The calculations covered 7 crystals of space group R3m that contain palladium. They were done in VASP 6.6.1 with PBEsol. The table records the mean nearest-neighbour distance, degree of spin polarisation near the Fermi level and maximum atomic spin moment for each. These calculations did not show whether every crystal here can be made. Some exist only on paper.

| crystal | mean nearest-neighbour distance (Å) | degree of spin polarisation (%) | max. spin moment of an atom (μB) |
|---|---|---|---|
| Mn2NiPdSb2 | 2.534 | 82.68 | 3.760 |
| CoNi2Pd2 | 2.526 | 71.75 | 1.830 |
| AlFe4Pd2Bi | 2.514 | 43.03 | 2.823 |
| FeCo2Pd2 | 2.507 | 60.20 | 2.725 |
| MnCo2Pd2 | 2.507 | 30.20 | 3.316 |
| FeNi2Pd | 2.488 | 67.70 | 2.690 |
| V2NiPdSi2 | 2.361 | 20.08 | 0.655 |

We saw a tendency in the table. Where the mean nearest-neighbour distance was larger, the degree of spin polarisation near the Fermi level was mostly higher too. Compare AlFe4Pd2Bi with FeNi2Pd. The mean nearest-neighbour distance of AlFe4Pd2Bi was 2.514 Å, that of FeNi2Pd was 2.488 Å. The degree of spin polarisation near the Fermi level came to 43.03 % and 67.70 %. So the degree of spin polarisation near the Fermi level of AlFe4Pd2Bi was lower, against the tendency. The mean nearest-neighbour distance ranged from 2.361 Å for V2NiPdSi2 to 2.534 Å for Mn2NiPdSb2.